# Computed mean nearest-neighbour distances across crystals of space group Imm2 that contain silicon

This table gives the mean nearest-neighbour distances of 11 crystals of space group Imm2 that contain silicon as calculated with MACE-MPA-0 in MACE 0.3.16. The column of mean atomic mass comes from the formula, not from the calculations.

```
crystal	mean nearest-neighbour distance (Å)	mean atomic mass (u)
TiSi2GeO8	1.80	25.4
ZrSi2GeO8	1.82	29.0
HfSi2GeO8	1.81	36.3
ZrSiGeSnO8	1.88	36.6
Si2Ge	2.39	42.9
HfTiNb2Si8	2.52	53.1
ScZr3Si4	2.59	53.9
Sr6SiGeO2	2.67	65.8
SiGeSn	2.49	73.1
SiGeSn2Se8	2.55	80.8
W3Si5Ge	2.61	85.0
```

No crystal here exceeds Sr6SiGeO2 in mean nearest-neighbour distance, which reaches 2.67 Å, and none falls below TiSi2GeO8, which comes to 1.80 Å. The mean atomic mass and the mean nearest-neighbour distance move mostly in the same direction: a higher mean atomic mass usually goes with a larger mean nearest-neighbour distance.

The mean atomic mass of SiGeSn is higher than that of ScZr3Si4, 73.1 u compared with 53.9 u, and still its mean nearest-neighbour distance is smaller: 2.49 Å for SiGeSn, 2.59 Å for ScZr3Si4. Another case of this kind involves SiGeSn2Se8 and Sr6SiGeO2. Although SiGeSn2Se8 has the higher mean atomic mass of the two, 80.8 u compared with 65.8 u, its mean nearest-neighbour distance of 2.55 Å is smaller than the value of 2.67 Å found for Sr6SiGeO2. Replacing one element by the next in its group, as in TiSi2GeO8 1.80 Å, ZrSi2GeO8 1.82 Å, HfSi2GeO8 1.81 Å, changes the mean nearest-neighbour distance without a consistent direction.